**Calculated gap between filled and empty levels and distance to the site's neighbours for germanium-doped crystals**

Let's start with the table. It holds the gap between filled and empty levels and distance to the site's neighbours of 8 germanium-doped crystals, all computed with PBEsol in Quantum ESPRESSO.

```json
[
  {"crystal": "Sc3InN4", "crystal structure": "I4/mmm", "defect": "Ge-doped, cell of 32 atoms", "gap between filled and empty levels (eV)": 0.000, "mean distance to neighbours (Å)": 2.1895},
  {"crystal": "Ga5InAs4P2", "crystal structure": "P3m1", "defect": "Ge-doped, cell of 36 atoms", "gap between filled and empty levels (eV)": 0.000, "mean distance to neighbours (Å)": 2.4972},
  {"crystal": "ScNbSi2O8", "crystal structure": "I-4m2", "defect": "Ge-doped, cell of 36 atoms", "gap between filled and empty levels (eV)": 2.961, "mean distance to neighbours (Å)": 1.7306},
  {"crystal": "Y2Si2O7", "crystal structure": "C2/m", "defect": "Ge-doped, cell of 33 atoms", "gap between filled and empty levels (eV)": 4.710, "mean distance to neighbours (Å)": 1.7463},
  {"crystal": "Li2SiO3", "crystal structure": "Cmc2_1", "defect": "Ge-doped, cell of 36 atoms", "gap between filled and empty levels (eV)": 4.704, "mean distance to neighbours (Å)": 1.7666},
  {"crystal": "SiB3", "crystal structure": "Imma", "defect": "Ge-doped, cell of 32 atoms", "gap between filled and empty levels (eV)": 0.000, "mean distance to neighbours (Å)": 2.1126},
  {"crystal": "LaAlO3", "crystal structure": "Cmcm", "defect": "Ge-doped, cell of 30 atoms", "gap between filled and empty levels (eV)": 0.475, "mean distance to neighbours (Å)": 1.8876},
  {"crystal": "TlS", "crystal structure": "I4/mcm", "defect": "Ge-doped, cell of 32 atoms", "gap between filled and empty levels (eV)": 0.000, "mean distance to neighbours (Å)": 2.2488}
]
```

In general, a larger distance to the site's neighbours comes with a smaller gap between filled and empty levels in this table, with some exceptions. Not every pair fits. For Ge-doped Y2Si2O7 the distance to the site's neighbours is 1.7463 Å and for Ge-doped ScNbSi2O8 it is 1.7306 Å, so Ge-doped Y2Si2O7 is ahead there. Its gap between filled and empty levels, however, is larger: 4.710 eV for Ge-doped Y2Si2O7, 2.961 eV for Ge-doped ScNbSi2O8. The 4 crystals that contain oxygen have a mean gap between filled and empty levels of 3.212 eV. For the rest, the mean is 0.000 eV.